# Calculated entropy at 298 K, Poisson's ratio and density of crystals of space group Pm-3m

Below are 10 crystals of space group Pm-3m with their entropy at 298 K, Poisson's ratio and density. I computed every value in UPET at the PET-OMAD-S level.

| crystal | entropy at 298 K (J/(K·mol of atoms)) | Poisson's ratio | density (g/cm³) |
|---|---|---|---|
| Y4BiAs3 | 37.62 | 0.258 | 6.42 |
| Mg8GeSn3 | 34.49 | 0.240 | 3.52 |
| Mg3PbSe4 | 40.16 | 0.248 | 5.42 |
| BaSr3Cl8 | 39.41 | 0.336 | 3.32 |
| Rb4ICl3 | 53.18 | 0.277 | 3.04 |
| Mg8Ge3Pb | 32.54 | 0.216 | 3.78 |
| LuTi3H8 | 10.57 | 0.341 | 5.90 |
| Ni3IrSi8 | 21.85 | 0.342 | 6.05 |
| TiNb3C4 | 17.27 | 0.260 | 7.23 |
| Zr3HfC4 | 18.13 | 0.238 | 8.24 |

Crystals with a higher density mostly have a lower entropy at 298 K. Y4BiAs3 has a higher density than Mg8Ge3Pb (6.42 g/cm³ against 3.78 g/cm³), yet its entropy at 298 K is higher (37.62 J/(K·mol of atoms) against 32.54 J/(K·mol of atoms)). In this table Rb4ICl3 reaches the highest entropy at 298 K, 53.18 J/(K·mol of atoms), while LuTi3H8 has the lowest entropy at 298 K, 10.57 J/(K·mol of atoms).